### Crystals of space group P6_3mc: calculated volume per atom and net spin moment per atom

We begin with a table of 12 crystals of space group P6_3mc. It shows the volume per atom and net spin moment per atom of each crystal, calculated in VASP with PBE.

| crystal | volume per atom (Å³) | net moment per atom (μB) |
|---|---|---|
| Nb2VFe9 | 12.5 | 1.1 |
| Nb2VCo9 | 12.1 | 0.5 |
| Mn4CrIn | 12.8 | 0.1 |
| Na3Ca3NiAs4 | 24.4 | 0.0 |
| Li2MnMo3O8 | 10.9 | 0.4 |
| Nb2CrCo9 | 12.2 | 1.1 |
| VBi6P4 | 30.1 | 0.0 |
| Y3Mn8Pb4 | 19.4 | 1.1 |
| MnInCu4 | 14.2 | 0.7 |
| Y8CrIn3 | 28.0 | 0.2 |
| Na6CrP4 | 22.7 | 0.0 |
| LiFeO2 | 9.4 | 1.2 |

There is a general tendency for the volume per atom to be smaller where the net spin moment per atom is larger. Not every crystal fits this picture. For Y3Mn8Pb4 the net spin moment per atom is 1.1 μB, which is larger than the 0.4 μB of Li2MnMo3O8, but for Li2MnMo3O8 the volume per atom is 10.9 Å³, and that of Y3Mn8Pb4, 19.4 Å³, is larger. One more exception can be observed. Here Nb2VFe9 shows a larger net spin moment per atom than Nb2VCo9, with 1.1 μB against 0.5 μB, while the volume per atom of Nb2VFe9 (12.5 Å³) is larger than that of Nb2VCo9 (12.1 Å³).